None of the values below were measured. The minimum optical phonon frequency, lattice parameter c and Debye temperature of these 9 crystals of space group Pmc2_1 that contain silicon were calculated with PET-OMAD-S in UPET.

\begin{tabular}{lrrr}
\hline
crystal & min. optical phonon at Γ (cm⁻¹) & c (Å) & elastic Debye temperature (K) \\
\hline
NbPt2Si3 & 45 & 5.478 & 391.62 \\
PdPtSiGe & 43 & 5.613 & 298.36 \\
Pt4Si3Ge & 14 & 5.634 & 293.57 \\
Pd2SiGe & 92 & 5.639 & 335.13 \\
ZrPtSi2 & 61 & 6.000 & 342.98 \\
Nb2SiC & 41 & 6.331 & 485.81 \\
TiPdSi2 & 92 & 6.609 & 379.25 \\
Hf2SiC & 105 & 6.687 & 405.51 \\
Zr2SiC & 105 & 6.770 & 554.94 \\
\hline
\end{tabular}

For minimum optical phonon frequency, the 4 crystals that contain platinum average 41 cm⁻¹, against 87 cm⁻¹ for the others. By and large, the higher the minimum optical phonon frequency, the larger the lattice parameter c. The tendency has exceptions, among them NbPt2Si3 and Pt4Si3Ge. Although the minimum optical phonon frequency of NbPt2Si3 is higher, at 45 cm⁻¹ against 14 cm⁻¹, its lattice parameter c is smaller: 5.478 Å against 5.634 Å. A further case is Pd2SiGe set beside Nb2SiC. Here the higher minimum optical phonon frequency belongs to Pd2SiGe, 92 cm⁻¹ against 41 cm⁻¹, yet Pd2SiGe comes out with a lattice parameter c of 5.639 Å, which is smaller than the 6.331 Å of Nb2SiC.